The unnamed code was used with PBEsol+D3(BJ) to calculate density, band gap and mean nearest-neighbour distance. The calculations cover 18 crystals of two elements. The table below gives the results. The chemical formula alone gives the mean atomic mass. It is listed for reference, not as a calculated result.

| crystal | density (g/cm³) | band gap (eV) | mean atomic mass (u) | mean nearest-neighbour distance (Å) |
|---|---|---|---|---|
| HgTe (zinc blende) | 8.2 | 0.00 | 164 | 2.78 |
| HgS (zinc blende) | 7.8 | 0.00 | 116 | 2.52 |
| WS2 (R3m) | 8.4 | 0.66 | 83 | 2.39 |
| LuAl2 (cubic Laves) | 7.0 | 0.00 | 76 | 2.83 |
| SiGe (zinc blende) | 4.0 | 0.42 | 50 | 2.38 |
| GaN (zinc blende) | 6.2 | 1.81 | 42 | 1.94 |
| ZrO2 (CdI2 type) | 5.0 | 3.92 | 41 | 2.10 |
| CaAl2 (cubic Laves) | 2.6 | 0.00 | 31 | 2.93 |
| Ti2O3 (R-3c) | 4.8 | 0.00 | 29 | 1.98 |
| TiO2 (Fd-3m) | 1.8 | 3.36 | 27 | 1.80 |
| TiO2 (I4_1/amd) | 4.0 | 2.08 | 27 | 1.92 |
| SO2 (Aea2) | 2.1 | 2.42 | 21 | 1.45 |
| BP (zinc blende) | 3.1 | 1.09 | 21 | 1.94 |
| Al2O3 (C2/m) | 3.7 | 4.68 | 20 | 1.78 |
| Al2O3 (R3m) | 3.8 | 4.20 | 20 | 1.86 |
| Al2O3 (R-3) | 3.8 | 5.99 | 20 | 1.84 |
| Al2O3 (R-3c) | 4.0 | 6.21 | 20 | 1.85 |
| MgO2 (Pa-3) | 3.4 | 4.02 | 19 | 1.67 |

The mean band gap is 3.69 eV for the 10 crystals that contain oxygen and 0.50 eV for all others. The data show an inverse tendency. A higher mean atomic mass generally comes with a smaller band gap. Compare ZrO2 with BP. The mean atomic mass is 41 u for ZrO2 and 21 u for BP, so it is higher for ZrO2. The band gap is 3.92 eV for ZrO2 and 1.09 eV for BP, which is larger for ZrO2.

PBEsol+D3(BJ) usually gives band gaps that are smaller than measured ones.